The table lists density and volume per atom for 6 crystals of space group P6/mmm, calculated with revPBE in VASP. The mean atomic mass is not a calculated result. It follows from the chemical formula.

| crystal | density (g/cm³) | volume per atom (Å³) | mean atomic mass (u) |
|---|---|---|---|
| Na | 0.96 | 39.76 | 22.99 |
| K | 0.81 | 80.23 | 39.10 |
| Pb | 10.37 | 33.17 | 207.20 |
| Ca | 1.50 | 44.49 | 40.08 |
| Ga | 5.83 | 19.86 | 69.72 |
| Sb | 7.22 | 27.99 | 121.76 |

Where the density is higher, the volume per atom is mostly smaller. Against the trend, Pb, although its density (10.37 g/cm³) is higher than that of Ga (5.83 g/cm³), has a volume per atom of 33.17 Å³, which is larger than the 19.86 Å³ of Ga.

That Pb is denser than Ga despite a larger volume per atom is due to the mean atomic mass, which is 207.20 u in Pb and 69.72 u in Ga. The largest volume per atom in the table belongs to K (80.23 Å³), the smallest volume per atom to Ga (19.86 Å³).